### Calculated Fermi velocity and density of states near the Fermi level for crystals of two elements

Calculations with PBE in Elk provide the Fermi velocity and density of states near the Fermi level of 12 crystals of two elements, which are given in the table below. The geometries entering these calculations come from an earlier relaxation with PBEsol. The mean atomic mass is included for reference. It is derived from the formula, not from the calculations.

| crystal | mean Fermi velocity (×10⁵ m/s) | DOS within 0.2 eV of the Fermi level (states/eV per atom) | mean atomic mass (u) |
|---|---|---|---|
| CaSi2 (CdI2 type) | 6.442 | 0.2 | 32.08 |
| TiAs (rock salt) | 4.459 | 0.8 | 61.39 |
| LuAl3 (Cu3Au type) | 7.403 | 0.3 | 63.98 |
| Sn2O (CdI2 type) | 9.202 | 0.4 | 84.47 |
| MoAs (I4_1md) | 3.474 | 0.7 | 85.44 |
| FeTe (NiAs type) | 2.732 | 1.2 | 91.72 |
| RuMo2 (I4/mmm) | 6.120 | 0.8 | 97.66 |
| TaSi (Cmmm) | 8.378 | 0.4 | 104.52 |
| PdTe (NiAs type) | 6.018 | 0.5 | 117.01 |
| RhTe2 (CdI2 type) | 6.495 | 0.5 | 119.37 |
| TaAs (zinc blende) | 2.903 | 1.1 | 127.94 |
| WMo (Cmme) | 7.379 | 0.5 | 139.90 |

In general, a higher Fermi velocity goes together with a lower density of states near the Fermi level. Not every pair follows this pattern. For Sn2O the Fermi velocity is 9.202 ×10⁵ m/s and for CaSi2 it is 6.442 ×10⁵ m/s, so Sn2O has the higher Fermi velocity, yet the density of states near the Fermi level of Sn2O, 0.4 states/eV per atom, is higher than the 0.2 states/eV per atom of CaSi2.